What follows is a table of 8 aluminium-doped crystals with their substitution energy and change in volume per atom. None of the values is measured. All were calculated at the r2SCAN level using the unnamed code.

```
crystal     crystal structure                      defect  substitution energy (eV)  change in volume (%)
WSi2                   I4/mmm  Al-doped, cell of 27 atoms                     3.431                 0.830
RuB2                     Pmmn  Al-doped, cell of 24 atoms                     1.869                 4.678
SnPb4TeSe4                 Cm  Al-doped, cell of 30 atoms                     0.816                −2.159
Ta5Si3                 I4/mcm  Al-doped, cell of 32 atoms                     0.582                 0.636
V2GaC                P6_3/mmc  Al-doped, cell of 32 atoms                     0.024                 0.028
BaSn3S4                    Pm  Al-doped, cell of 32 atoms                    −0.002                −1.088
Ag                        fcc  Al-doped, cell of 27 atoms                    −0.060                −0.324
PbO2                     Pnma  Al-doped, cell of 24 atoms                    −2.783                −2.220
```

As a rule, though not a strict one, the crystals with a higher substitution energy are also those with a larger change in volume per atom. The tendency does not always hold. For Al-doped SnPb4TeSe4 the substitution energy is 0.816 eV, for Al-doped V2GaC it is 0.024 eV. The change in volume per atom of Al-doped SnPb4TeSe4 is −2.159 %, which is smaller than the 0.028 % of Al-doped V2GaC. No crystal in the table exceeds Al-doped WSi2 in substitution energy, which reaches 3.431 eV there, and none falls below Al-doped PbO2, at −2.783 eV. The defects carry no charge, and the energies assume that atoms are exchanged with the pure elements.